This table holds calculated values of the work function and density of states near the Fermi level for 16 films with (11-20) faces. All calculations used PBEsol and were run in CP2K. The geometries used here come from an earlier relaxation with PBE.

| crystal | crystal structure | film | work function (eV) | DOS within 0.2 eV of the Fermi level (states/eV per atom) |
|---|---|---|---|---|
| HfNb2VC4(11-20) | R3m | 7.9 Å | 3.88 | 0.41 |
| HfVWC3(11-20) | P3m1 | 7.8 Å | 4.03 | 0.43 |
| GePb3C2(11-20) | P3m1 | 6.0 Å | 3.63 | 0.21 |
| TaNbC2(11-20) | R-3m | 9.5 Å | 4.16 | 0.38 |
| Mo2N(11-20) | R-3m | 7.3 Å | 4.18 | 0.86 |
| WSiC2(11-20) | P3m1 | 9.3 Å | 4.60 | 0.35 |
| NbN(11-20) | WC type | 8.9 Å | 4.13 | 0.56 |
| ZrHfN2(11-20) | P-6m2 | 9.5 Å | 3.78 | 0.51 |
| CaV2As2(11-20) | P-3m1 | 5.9 Å | 3.69 | 0.69 |
| CoPdO2(11-20) | R-3m | 7.2 Å | 4.63 | 0.60 |
| ZrHfTi2N4(11-20) | R-3m | 4.7 Å | 3.27 | 0.58 |
| Ga3CoCu(11-20) | P3m1 | 4.1 Å | 4.66 | 0.66 |
| CuAuSn2(11-20) | P-3m1 | 4.3 Å | 4.48 | 0.60 |
| HfVN2(11-20) | P-6m2 | 4.5 Å | 3.59 | 0.78 |
| Li2ZnSi3(11-20) | P3m1 | 8.1 Å | 4.25 | 0.27 |
| HfAl(11-20) | WC type | 10.7 Å | 3.35 | 0.60 |

In this table, the work function and the density of states near the Fermi level show no clear relation. Compare Mo2N(11-20) (work function 4.18 eV, density of states near the Fermi level 0.86 states/eV per atom) with NbN(11-20) (work function 4.13 eV, density of states near the Fermi level 0.56 states/eV per atom): close in the first, clearly apart in the second. Ga3CoCu(11-20) has the largest work function in the table, 4.66 eV, and ZrHfTi2N4(11-20) the smallest, 3.27 eV.